The table gives the minimum direct gaps calculated for 6 crystals that contain copper. The calculations were performed with VASP 6.6.1 at the optB88-vdW level. The crystal structures had been relaxed beforehand with PBE. The mean atomic mass was obtained from the formula and not from the calculations.

| crystal | structure | mean atomic mass (u) | minimum direct gap (eV) |
|---|---|---|---|
| LiIn2CuSe4 | I-4 | 77.0 | 0.359 |
| LiIn2CuTe4 | I-4 | 101.3 | 0.508 |
| LiIn2CuS4 | I-4 | 53.5 | 0.708 |
| GaCuSiO4 | Cc | 32.2 | 1.076 |
| Na12CuAgAu2O8 | Amm2 | 40.4 | 1.489 |
| LiCuHBr | R3m | 37.8 | 2.315 |

The minimum direct gap ranges from 0.359 eV for LiIn2CuSe4 to 2.315 eV for LiCuHBr. A larger minimum direct gap is generally accompanied by a lower mean atomic mass, although the trend is not strict. Contrary to this tendency, LiIn2CuTe4 has a larger minimum direct gap than LiIn2CuSe4 (0.508 eV against 0.359 eV), while its mean atomic mass is higher (101.3 u against 77.0 u). Down the group, the minimum direct gap varies without a consistent direction: LiIn2CuS4 0.708 eV, LiIn2CuSe4 0.359 eV, LiIn2CuTe4 0.508 eV.